Here the calculated minimum direct gaps are shown for 9 crystals of two elements. The values come from HSEsol calculations carried out in VASP. The calculations start from structures that were relaxed earlier with PBE. No calculation is involved in the mean atomic mass, which is obtained from the formula.

```
crystal           mean atomic mass (u)  minimum direct gap (eV)
PbTe (rock salt)                   167                     1.15
ZnSe (wurtzite)                     72                     2.16
In2O3 (R-3c)                        56                     2.37
BP (wurtzite)                       21                     3.60
TiO2 (P2_1/c)                       27                     3.89
MgO (Pm-3n)                         20                     4.35
HfO2 (Pca2_1)                       70                     6.08
SiO2 (Fd-3m)                        20                     7.17
SiO2 (P3_121)                       20                     7.75
```

Across most of the table, the crystals with a larger minimum direct gap are the ones with a lower mean atomic mass. This does not hold for HfO2 and BP. Although HfO2 has the larger minimum direct gap of the two (6.08 eV against 3.60 eV), its mean atomic mass is higher, at 70 u against 21 u. If only the 6 crystals that contain oxygen are considered, the mean minimum direct gap is 5.27 eV. The remaining crystals give a mean of 2.30 eV.